# The density and Debye temperature of crystals of space group Cm

We collect here the density and Debye temperature of 12 crystals of space group Cm. Stillinger-Weber calculations in LAMMPS 22 Jul 2025 provide every value.

| crystal | density (g/cm³) | elastic Debye temperature (K) |
|---|---|---|
| ZnCd3Hg4Te8 | 6.98 | 163 |
| Zn3CdHg4Te8 | 7.00 | 167 |
| Zn5HgTe6 | 6.13 | 194 |
| Zn2CdTe3 | 5.75 | 208 |
| ZnCd4Te2Se2S | 5.64 | 235 |
| Cd3HgTeS3 | 5.87 | 250 |
| ZnCd3TeSe2S | 5.51 | 259 |
| ZnCd4Se4S | 5.51 | 273 |
| Zn3CdHg2S6 | 5.61 | 281 |
| Zn3CdTeSeS2 | 5.02 | 300 |
| Zn4Cd2Se3S3 | 4.95 | 312 |
| Zn3Cd2SeS4 | 4.66 | 320 |

Crystals with a higher Debye temperature tend to have a lower density. One exception involves Zn3CdHg2S6 and ZnCd3TeSe2S. Although Zn3CdHg2S6 has the higher Debye temperature, with 281 K against 259 K, its density of 5.61 g/cm³ is higher than that of ZnCd3TeSe2S, 5.51 g/cm³. Of the crystals in the table, 8 contain sulfur. Their mean density is 5.35 g/cm³, against 6.46 g/cm³ for the remainder.

Calculations like these do not establish that every crystal here can be made. Several exist only on paper.